We calculate the band gaps of 11 crystals of space group I-42d with PBEsol, running FLEUR MaX-R8.1, and collect the results in this table. The crystal structures come from an earlier relaxation with PBE. The mean atomic mass column needs only the formula of each crystal, not a calculation.

<table>
<tr><th>crystal</th><th>band gap (eV)</th><th>mean atomic mass (u)</th></tr>
<tr><td>GaAlN2</td><td>2.6</td><td>31.18</td></tr>
<tr><td>LiBS2</td><td>2.4</td><td>20.47</td></tr>
<tr><td>AlCuS2</td><td>1.5</td><td>38.66</td></tr>
<tr><td>YCuS2</td><td>1.3</td><td>54.14</td></tr>
<tr><td>MgCdTe2</td><td>1.3</td><td>97.98</td></tr>
<tr><td>ZnSiAs2</td><td>0.8</td><td>60.83</td></tr>
<tr><td>AgGaS2</td><td>0.7</td><td>60.43</td></tr>
<tr><td>CdSiAs2</td><td>0.3</td><td>72.58</td></tr>
<tr><td>AgInTe2</td><td>0.0</td><td>119.47</td></tr>
<tr><td>InCuTe2</td><td>0.0</td><td>108.39</td></tr>
<tr><td>CuInS2</td><td>0.0</td><td>60.62</td></tr>
</table>

A larger band gap generally goes with a lower mean atomic mass in this table. MgCdTe2 breaks the pattern relative to CuInS2. Its band gap is larger (1.3 eV against 0.0 eV), while its mean atomic mass is higher (97.98 u against 60.62 u). The 3 crystals that contain indium have a mean band gap of 0.0 eV. The others average 1.4 eV. Expect band gaps from PBEsol to be smaller than measured band gaps in most cases.